## Band gaps of crystals of space group R32 that contain oxygen

I calculated the band gaps of 10 crystals of space group R32 that contain oxygen with AM05 in VASP, and the table below lists the results. The structures are not relaxed at this level. I took them from a PBEsol relaxation done beforehand. Unlike the other columns, the mean atomic mass is not computed but read off the formula.

\begin{tabular}{lrr}
\hline
crystal & band gap (eV) & mean atomic mass (u) \\
\hline
SrSc2NbO6 & 0.00 & 36.64 \\
YAuO3 & 0.00 & 66.77 \\
LaFe2PbO6 & 0.00 & 55.38 \\
LaTi2PbO6 & 0.00 & 53.78 \\
LaAl2PbO6 & 0.00 & 49.61 \\
SrSc2SnO6 & 1.44 & 39.22 \\
GaInO3 & 1.69 & 46.51 \\
KLiNb2O6 & 1.94 & 32.78 \\
SrSc2HfO6 & 2.89 & 45.20 \\
SrSc2ZrO6 & 3.15 & 36.48 \\
\hline
\end{tabular}

Taking only the 3 crystals that contain lead, I get a mean band gap of 0.00 eV. The others give 1.59 eV. As a rough rule, a larger band gap comes with a lower mean atomic mass in these crystals. I note GaInO3 as an exception. Against SrSc2NbO6, it has the larger band gap (1.69 eV against 0.00 eV), while its mean atomic mass is higher (46.51 u against 36.64 u). AM05 tends to give band gaps smaller than the measured values.